This table holds transverse speed of sound, bulk modulus and longitudinal speed of sound for 9 crystals that contain aluminium, all calculated in the unnamed code at the r2SCAN+rVV10 level.

<table>
<tr><th>crystal</th><th>transverse speed of sound (km/s)</th><th>bulk modulus (GPa)</th><th>longitudinal speed of sound (km/s)</th></tr>
<tr><td>YSc2AlO6 (R3)</td><td>4.383</td><td>191</td><td>8.314</td></tr>
<tr><td>Al3As2P (Imm2)</td><td>3.762</td><td>82</td><td>6.613</td></tr>
<tr><td>ScAlGa2O6 (P-6m2)</td><td>3.477</td><td>203</td><td>7.604</td></tr>
<tr><td>AlRh (CsCl type)</td><td>3.638</td><td>219</td><td>6.657</td></tr>
<tr><td>GaAlSb2 (P-4m2)</td><td>2.610</td><td>57</td><td>4.544</td></tr>
<tr><td>YScAl2O6 (R3)</td><td>4.610</td><td>196</td><td>8.481</td></tr>
<tr><td>AlInBiP (R3m)</td><td>2.217</td><td>56</td><td>4.071</td></tr>
<tr><td>TaAlFe2 (Heusler)</td><td>3.948</td><td>244</td><td>6.617</td></tr>
<tr><td>Al2O3 (R-3c)</td><td>6.456</td><td>260</td><td>10.972</td></tr>
</table>

In most pairs of crystals, the one with the higher longitudinal speed of sound also has the higher bulk modulus. YSc2AlO6 and TaAlFe2 break the pattern. Longitudinal speed of sound: 8.314 km/s for YSc2AlO6, 6.617 km/s for TaAlFe2. Bulk modulus: 191 GPa for YSc2AlO6, 244 GPa for TaAlFe2, so the bulk modulus of YSc2AlO6 is lower. With longitudinal speed of sound of 6.613 km/s and 6.617 km/s, Al3As2P and TaAlFe2 are near twins in that respect. In bulk modulus they differ: 82 GPa and 244 GPa. At the top of the bulk modulus range is Al2O3 with 260 GPa. At the bottom is AlInBiP with 56 GPa.